## Crystals that contain lead compared by Poisson's ratio and formation energy

Using MACE with MACE-MPA-0, we calculated the Poisson's ratio and formation energy of 12 crystals that contain lead. Here are the numbers.

| crystal | Poisson's ratio | formation energy (eV/atom) |
|---|---|---|
| CaGe2PbO6 (Fm-3m) | 0.2583 | −1.874 |
| BaGe2PbO6 (P4/mmm) | 0.2628 | −1.825 |
| Ba2TiPbO6 (P4/mmm) | 0.2657 | −2.490 |
| LaTiPb (P6_3/mmc) | 0.2662 | −0.101 |
| SiPb6O8 (F-43m) | 0.2773 | −1.623 |
| ThPbI2Br4 (Cc) | 0.2780 | −1.473 |
| TiSnPb2O6 (P4mm) | 0.3181 | −1.997 |
| Si4Ge3SnPb3C5 (Pm) | 0.3342 | 0.580 |
| Li6FePb2 (P-62m) | 0.3461 | 0.020 |
| SnPb5O8 (P4_22_12) | 0.3461 | −1.368 |
| SnPbP2 (P2/c) | 0.3813 | 0.037 |
| MnCoCuPb (F-43m) | 0.4085 | 0.311 |

Broadly speaking, the crystals whose formation energy is higher are also the ones whose Poisson's ratio is higher. For LaTiPb against TiSnPb2O6 it works the other way: the higher formation energy belongs to LaTiPb (−0.101 eV/atom against −1.997 eV/atom), but the Poisson's ratio of LaTiPb is lower (0.2662 against 0.3181).

The 4 crystals that contain tin have a mean Poisson's ratio of 0.3449, compared with 0.2954 for the others. Of all the crystals listed, MnCoCuPb has the highest Poisson's ratio at 0.4085, while CaGe2PbO6 has the lowest at 0.2583.